We consider 7 point defects in crystals that contain tungsten. For each of them, distance to the site's neighbours, change in volume per atom and density of states near the Fermi level were calculated with PBE, using CP2K.

```
crystal     crystal structure                                             defect  mean distance to neighbours (Å)  change in volume (%)  DOS within 0.4 eV of the Fermi level (states/eV per atom)
WB                   I4_1/amd                                            6.25% P                             2.12                  2.11                                                       0.34
Ta3Cr3W2N4               P4mm                                            12.5% C                             2.18                  0.37                                                       0.37
Nb3W3C5                    Cm                                              20% B                             2.22                  1.19                                                       0.40
TaWN2                   P-6m2                                            5.56% O                             2.30                  0.88                                                       0.39
TiAl4W                  I-4m2                         Nb-doped, cell of 24 atoms                             2.85                  0.46                                                       0.56
TaW2                     Fmmm  12.5% Nb, −1.2% biaxial strain in the (001) plane                             2.96                  0.78                                                       0.61
TiTaW2                   P2/m                                             25% Bi                             3.05                  6.72                                                       0.83
```

The highest density of states near the Fermi level in the table belongs to TiTaW2 with 25% Bi, at 0.83 states/eV per atom. The lowest belongs to WB with 6.25% P, at 0.34 states/eV per atom. A tendency appears when we sort by the density of states near the Fermi level. As the density of states near the Fermi level becomes higher, the distance to the site's neighbours mostly becomes larger. An exception to the trend: Nb3W3C5 with 20% B has a higher density of states near the Fermi level than TaWN2 with 5.56% O (0.40 states/eV per atom against 0.39 states/eV per atom), but a smaller distance to the site's neighbours (2.22 Å against 2.30 Å).